# Table of mean nearest-neighbour distance and surface energy for films with (100) faces that contain tin

The table lists mean nearest-neighbour distance and surface energy for 7 films with (100) faces that contain tin. All values were calculated at the MACE-MPA-0 level with MACE 0.3.16.

| crystal | crystal structure | film | mean nearest-neighbour distance (Å) | surface energy (J/m²) |
|---|---|---|---|---|
| NiCu2Sn(100) | Pmn2_1 | 4.3 Å | 2.54 | 0.89 |
| Ni2CuSn(100) | Ama2 | 4.2 Å | 2.53 | 1.09 |
| MgSn(100) | Pmmn | 10.6 Å | 2.96 | 0.51 |
| SnO2(100) | rutile | 11.9 Å | 2.06 | 1.14 |
| PdSn(100) | Pnma | 6.2 Å | 2.69 | 0.94 |
| AuPdSn8(100) | C222 | 9.9 Å | 2.75 | 0.50 |
| LaNi2SiSn(100) | I4mm | 8.5 Å | 2.46 | 1.11 |

A higher surface energy mostly goes with a smaller mean nearest-neighbour distance here. Compare MgSn(100) (surface energy 0.51 J/m², mean nearest-neighbour distance 2.96 Å) with AuPdSn8(100) (surface energy 0.50 J/m², mean nearest-neighbour distance 2.75 Å). Here the crystal with the higher surface energy has the larger mean nearest-neighbour distance. 3 crystals in the table contain nickel. Their mean surface energy is 1.03 J/m², compared with 0.77 J/m² for the remaining ones.